## Table of defect formation energy, maximum shift of a host atom and density of states near the Fermi level for point defects in crystals that contain germanium

We calculated the defect formation energy, maximum shift of a host atom and density of states near the Fermi level of 12 point defects in crystals that contain germanium with PBEsol. The calculations were run in the unnamed code, and the results are collected in the table below.

```
crystal      crystal structure                                                                   defect  defect formation energy (eV)  max. shift of a host atom (Å)  DOS within 0.4 eV of the Fermi level (states/eV per atom)
LaCuAuGe2                I-4m2                                      Au-on-La antisite, cell of 25 atoms                          4.55                          0.366                                                      0.328
Si5Ge5Pb2                 P3m1                               Ge vacancy (site 3 of 5), cell of 35 atoms                          3.05                          1.122                                                      0.244
Sr2LiGe3                  Pnnm                              Sr vacancy (11-fold site), cell of 47 atoms                          2.80                          0.160                                                      0.273
CoNi3SiGe3                  Pm  Si-on-Ni antisite (next to 2 Co, 4 Ge, 2 Ni and 2 Si), cell of 32 atoms                          2.14                          0.183                                                      0.365
PdPt7Si7Ge                  Pm                               Pt vacancy (site 5 of 7), cell of 31 atoms                          1.77                          0.413                                                      0.251
SrNi2Ge               P6_3/mmc                                      Ni-on-Ge antisite, cell of 32 atoms                          1.65                          0.046                                                      0.661
Ni2Pt2Si3Ge                 Pm                     Si vacancy (next to 4 Ni and 1 Pt), cell of 31 atoms                          1.60                          0.141                                                      0.267
GeSb2Te4                  R-3m                     Te vacancy (next to 3 Sb and 3 Te), cell of 27 atoms                          0.69                          0.468                                                      0.519
W2Si3Ge                   Cmmm         Ge-on-Si antisite (next to 1 Ge, 4 Si and 5 W), cell of 24 atoms                          0.68                          0.026                                                      0.169
NiPd2RuGe2               P-4m2                                             Ni vacancy, cell of 23 atoms                          0.12                          0.345                                                      0.533
Si2GeSnC2                I-4m2                                              C vacancy, cell of 29 atoms                         −0.43                          0.304                                                      0.223
GePb4C3                  P-4m2                                C vacancy (site 1 of 2), cell of 31 atoms                         −3.25                          0.569                                                      0.261
```

Knowing the density of states near the Fermi level of a crystal here tells one little about its defect formation energy. A mean density of states near the Fermi level of 0.253 states/eV per atom is found for the 6 crystals that contain silicon, against 0.429 states/eV per atom for all other crystals in the table.

The defects are neutral, and their energies are for atoms exchanged with the pure elements.